Each of the 12 crystals that contain iron in the table was calculated with PET-OMat-S in UPET, and the table gives the resulting shear modulus, density, bulk modulus and maximum zone-centre phonon frequency without LO shift.

```
crystal             shear modulus (GPa)  density (g/cm³)  bulk modulus (GPa)  max. phonon at Γ, no LO shift (cm⁻¹)
Mn2Fe3 (C2/m)                     75.12            8.203                 175                                 300.4
AlInFe4B4 (Cmmm)                  80.01            6.924                 182                                 920.7
FeRuSi4 (R-3m)                    38.40            5.278                 172                                 345.5
Fe2SnPbO6 (P4/mmm)                55.58            7.403                 141                                 567.2
FeNi9 (P-6m2)                     78.30            8.909                 178                                 295.8
FeNi7 (Cmmm)                      96.11            8.914                 183                                 293.9
CrFe3Si4 (R3)                    125.51            6.074                 193                                 467.5
DyFePt4 (P-6m2)                   53.56           15.486                 163                                 228.8
MnFeCo3Pd3 (Amm2)                 63.38            9.559                 139                                 245.3
Fe3Co2 (C2/m)                     88.91            8.267                 175                                 292.5
Fe2PI (R-3m)                      42.46            6.878                  42                                 385.3
Fe2Ni9Pt (P-3m1)                  90.30           10.123                 184                                 282.9
```

The density ranges from 5.278 g/cm³ for FeRuSi4 to 15.486 g/cm³ for DyFePt4. Crystals with a higher maximum zone-centre phonon frequency without LO shift tend to have a lower density, though not in every case. The tendency does not hold for AlInFe4B4 and FeRuSi4. Although the maximum zone-centre phonon frequency without LO shift of AlInFe4B4 is higher (920.7 cm⁻¹ compared with 345.5 cm⁻¹), its density of 6.924 g/cm³ is higher than the 5.278 g/cm³ of FeRuSi4.

Not every crystal in this set has necessarily been made, and some exist only on paper. Calculations of this kind cannot settle whether they can be.